## Work function and density of states near the Fermi level of selected films with (010) faces that contain germanium

The table lists the work function and density of states near the Fermi level of 12 films with (010) faces that contain germanium, calculated with PBEsol in the unnamed plane-wave code.

| crystal | crystal structure | film | work function (eV) | DOS within 0.2 eV of the Fermi level (states/eV per atom) |
|---|---|---|---|---|
| NiPdSiGe(010) | Pmn2_1 | 10.9 Å | 4.7 | 0.411 |
| Th3LuSi2Ge2(010) | – | 12 Å, Lu at the surface | 3.7 | 0.881 |
| BaSrRh4Ge4(010) | C2/m | 4.2 Å | 3.8 | 0.648 |
| HfTiSiGe(010) | Pm | 12.9 Å | 3.8 | 0.443 |
| Sr2LiGe3(010) | Pnnm | 5.9 Å | 2.5 | 0.185 |
| Zr2SiGe(010) | Pmn2_1 | 14.0 Å | 2.7 | 0.509 |
| Th3ZrSi2Ge2(010) | – | 12 Å, Zr at the surface | 3.9 | 1.043 |
| Ni4SiGe(010) | Pmn2_1 | 15.0 Å | 4.7 | 0.580 |
| Ti2SiGe(010) | P2_1/m | 7.3 Å | 4.0 | 0.712 |
| W3Si4Ge2(010) | C2/m | 9.2 Å | 4.5 | 0.527 |
| TiSiGe(010) | Fdd2 | 10.8 Å | 4.0 | 0.652 |
| GeC3N4(010) | – | 11 Å, Ge at the surface | 4.9 | 0.185 |

The 9 crystals that contain silicon have a mean density of states near the Fermi level of 0.640 states/eV per atom. The others average 0.339 states/eV per atom. No consistent trend connects the density of states near the Fermi level with the work function in the table.